Calculated effective electron mass and Young's modulus of crystals of space group P4/mmm that contain oxygen

Here we look at 6 crystals of space group P4/mmm that contain oxygen. For each one, the effective electron mass and Young's modulus were calculated with r2SCAN+rVV10, using the unnamed code.

```
crystal,electron mass (mₑ),Young's modulus (GPa)
CaHfAl2O6,0.6,372.00
ScPb2SbO6,0.3,231.84
HfAl2PbO6,0.5,342.19
Mg2ZrTiO6,0.3,216.07
SrHfAl2O6,0.6,369.09
HfAl2SnO6,0.5,336.03
```

Broadly speaking, where the Young's modulus is higher, the effective electron mass is larger as well. Of the crystals in the table, CaHfAl2O6 has the highest Young's modulus, at 372.00 GPa, and Mg2ZrTiO6 has the lowest, at 216.07 GPa.